The band gap and mean nearest-neighbour distance of crystals of space group P2_1/m that contain tin

What follows is a table of 12 crystals of space group P2_1/m that contain tin with their band gap and mean nearest-neighbour distance, each value calculated with LDA in CP2K.

| crystal | band gap (eV) | mean nearest-neighbour distance (Å) |
|---|---|---|
| SnPbTeSe | 0.00 | 3.00 |
| MoSnSe4 | 0.00 | 2.59 |
| Ge3Sn | 0.00 | 2.48 |
| SiGeSn2 | 0.17 | 2.47 |
| Si3Sn | 0.00 | 2.40 |
| SnP2 | 0.00 | 2.30 |
| Ag3SnP7 | 0.33 | 2.29 |
| CdSnO2 | 0.35 | 2.10 |
| ZnSnO2 | 0.75 | 2.02 |
| GeSnO4 | 1.52 | 1.90 |
| SiSn2N4 | 1.57 | 1.84 |
| Ge2SnN4 | 1.73 | 1.84 |

The mean nearest-neighbour distance and the band gap broadly run against each other here, so that a larger mean nearest-neighbour distance usually comes with a smaller band gap. SiGeSn2 and SnP2 go against the trend. With a mean nearest-neighbour distance of 2.47 Å, SiGeSn2 lies above SnP2 at 2.30 Å, while its band gap is larger, at 0.17 eV against 0.00 eV.